**Calculated surface energy, minimum direct gap and mean nearest-neighbour distance of films that contain zinc**

The table lists the surface energy, minimum direct gap and mean nearest-neighbour distance of 8 films that contain zinc, calculated with PBE in the unnamed plane-wave code.

```
crystal	crystal structure	film	surface energy (J/m²)	minimum direct gap (eV)	mean nearest-neighbour distance (Å)
Zn3Cd2Te2S3(11-20)	R3m	6.3 Å	0.2	1.70	2.4534
Zn2Cd2Te3Se(11-20)	R3m	11.1 Å	0.2	1.27	2.6465
MgZn2Te3(11-20)	P3m1	8.9 Å	0.2	1.94	2.6557
Zn3CdSe2S2(11-20)	P3m1	6.0 Å	0.3	2.06	2.3821
K4ZnP2(11-20)	R-3m	11.3 Å	0.3	0.57	2.7853
CaZn2Sb2(10-11)	P-3m1	3.5 Å	0.4	0.97	2.7853
ZnS(110)	zinc blende	11.6 Å	0.4	2.30	2.3115
TiZnO3(010)	Pna2_1	10.2 Å	1.0	2.69	1.8941
```

Crystals with a larger minimum direct gap tend to have a smaller mean nearest-neighbour distance. For MgZn2Te3(11-20) and Zn3Cd2Te2S3(11-20) the trend does not hold: MgZn2Te3(11-20) has the larger minimum direct gap (1.94 eV, 1.70 eV for Zn3Cd2Te2S3(11-20)), and its mean nearest-neighbour distance of 2.6557 Å is larger than the 2.4534 Å of Zn3Cd2Te2S3(11-20).